For 10 point defects in crystals that contain nickel, the table gives the maximum atomic spin moment and density of states near the Fermi level as we calculate them with PBEsol, using VASP.

| crystal | crystal structure | defect | max. spin moment of an atom (μB) | DOS within 0.4 eV of the Fermi level (states/eV per atom) |
|---|---|---|---|---|
| Ni3Pt | Cmmm | 8.33% Cu | 0.7 | 1.5 |
| Co3Ni3Pt2 | Pmmm | 8.33% Pd | 1.8 | 1.2 |
| CoNi | P4/mmm | 6.25% Fe | 2.5 | 1.2 |
| CoNiPt | P3m1 | 25% Pd | 1.9 | 1.1 |
| Co3NiB2 | Cmmm | Ni-on-Co antisite (site 3 of 3), cell of 36 atoms | 1.0 | 1.0 |
| FeNiPdPt | Pmmm | 12.5% Al | 3.1 | 1.0 |
| MnFe3Ni12 | P4/mmm | middle pair of Co dopants, cell of 16 atoms | 2.9 | 0.9 |
| Fe2Co3Ni3 | Pmmm | Au-doped, cell of 32 atoms | 2.7 | 0.9 |
| FeCoNiPt | Pmmm | 12.5% Al | 2.8 | 0.9 |
| MnFeNi4Pd2 | Pm | 25% Pt | 3.6 | 0.8 |

In most cases, a larger maximum atomic spin moment goes with a lower density of states near the Fermi level. The tendency does not hold for CoNi with 6.25% Fe and the Ni-on-Co antisite in Co3NiB2. Although CoNi with 6.25% Fe has the larger maximum atomic spin moment of the two, 2.5 μB against 1.0 μB, its density of states near the Fermi level of 1.2 states/eV per atom is higher than the 1.0 states/eV per atom of the Ni-on-Co antisite in Co3NiB2. Among the crystals that contain iron, 5 in all, the mean density of states near the Fermi level is 0.9 states/eV per atom. For the rest it is 1.2 states/eV per atom. Of all entries, Ni3Pt with 8.33% Cu shows the highest density of states near the Fermi level (1.5 states/eV per atom) and MnFeNi4Pd2 with 25% Pt the lowest density of states near the Fermi level (0.8 states/eV per atom).